**Crystals that contain barium: band gap and elastic constant C12**

This table holds 11 crystals that contain barium. The band gap and elastic constant C12 shown for each were calculated with r2SCAN in the unnamed plane-wave code.

| crystal | structure | band gap (eV) | C12 (GPa) |
|---|---|---|---|
| BaInBO3F2 | P-62c | 4.41 | 82.37 |
| Ba3ZrHf2O9 | P4/mmm | 3.88 | 86.20 |
| Ba2ZrHfO6 | P4/mmm | 3.85 | 86.06 |
| Ba2LiReO6 | Fm-3m | 2.31 | 74.98 |
| BaSrHfTiO6 | P4/nmm | 2.24 | 110.41 |
| BaTi2PbO6 | Fm-3m | 2.21 | 122.37 |
| BaHfS3 | cubic perovskite | 1.02 | 39.56 |
| BaCu2S2 | I4/mmm | 0.74 | 26.78 |
| BaCd2As2 | P-3m1 | 0.72 | 29.09 |
| BaPbO3 | cubic perovskite | 0.00 | 63.15 |
| Ba3O | P6_3/mcm | 0.00 | 8.72 |

The highest elastic constant C12 in the table belongs to BaTi2PbO6 (122.37 GPa), the lowest to Ba3O (8.72 GPa). A larger band gap tends to come with a higher elastic constant C12 here, although the pattern is not strict. Among the exceptions I count BaInBO3F2 and BaTi2PbO6. Here the crystal with the larger band gap, BaInBO3F2 (4.41 eV against 2.21 eV), has the lower elastic constant C12 (82.37 GPa against 122.37 GPa). I split the table into the 8 crystals that contain oxygen and the remaining ones. Their mean elastic constants C12 are 79.28 GPa and 31.81 GPa.